# Calculated formation energy, volume per atom and density of crystals of space group C2/m

The table below lists the formation energy, volume per atom and density of 8 crystals of space group C2/m, which we calculate with PBEsol in VASP 6.6.1.

```
crystal,formation energy (eV/atom),volume per atom (Å³),density (g/cm³)
NbO2,-2.64,13.30,5.2
ScB2N3,-1.07,8.81,3.4
Hf4SnO10,-3.19,10.64,10.3
TaV2CrC4,-0.37,9.31,8.5
ZrTi3N4,-1.92,9.98,6.1
Au3BiSe4,-0.09,22.52,10.3
YAl4N5,-1.34,9.67,4.6
Nb2WMo2,-0.08,16.17,11.5
```

Nb2WMo2 shows the highest density in the table, at 11.5 g/cm³, while ScB2N3 has the lowest, at 3.4 g/cm³. As a rule, where the density is higher, the volume per atom is larger too. The tendency does not hold for TaV2CrC4 and NbO2. With 8.5 g/cm³ against 5.2 g/cm³, TaV2CrC4 has the higher density, yet its volume per atom (9.31 Å³) is smaller than that of NbO2 (13.30 Å³). Density is mass per volume, which for a crystal means the mean atomic mass divided by the volume per atom. With u and Å³ as units, we multiply by 1.6605 to reach g/cm³. For the 3 crystals that contain nitrogen, the mean density is 4.7 g/cm³. For all others it is 9.2 g/cm³.